# Table of crystals that contain arsenic with their computed band gap and elastic constant C11

For 10 crystals that contain arsenic we calculated the band gap and elastic constant C11 with PBEsol in GPAW 26.7.0, and the table collects the results.

```
crystal             band gap (eV)  C11 (GPa)
Na3AsS4 (I-43m)              1.36       48.2
Li3As (Fm-3m)                1.15       59.8
K2CuAsCl6 (Fm-3m)            0.40       60.4
ZnPbAsP (P3m1)               0.00       94.0
Ga2CdGeAs4 (I-42m)           0.00       98.3
Ga2SbAs (P3m1)               0.00      106.8
SrSiAs2 (I-42d)              0.62      114.7
Sr2AgPtAs2 (P-6m2)           0.00      148.2
InAs (rock salt)             0.00      155.5
TaAs (I4_1md)                0.00      306.0
```

- If you scan the elastic constant C11 column, the top value belongs to TaAs with 306.0 GPa and the bottom value to Na3AsS4 with 48.2 GPa.
- The elastic constant C11 and the band gap mostly pull in opposite directions here. Where the elastic constant C11 is higher, the band gap is usually smaller.
- Not every pair fits. For SrSiAs2 the elastic constant C11 is 114.7 GPa and for ZnPbAsP it is 94.0 GPa, so SrSiAs2 is ahead there. Its band gap, however, is larger: 0.62 eV for SrSiAs2, 0.00 eV for ZnPbAsP.
- Li3As (59.8 GPa) and K2CuAsCl6 (60.4 GPa) are close in elastic constant C11. In band gap they are clearly apart, at 1.15 eV and 0.40 eV.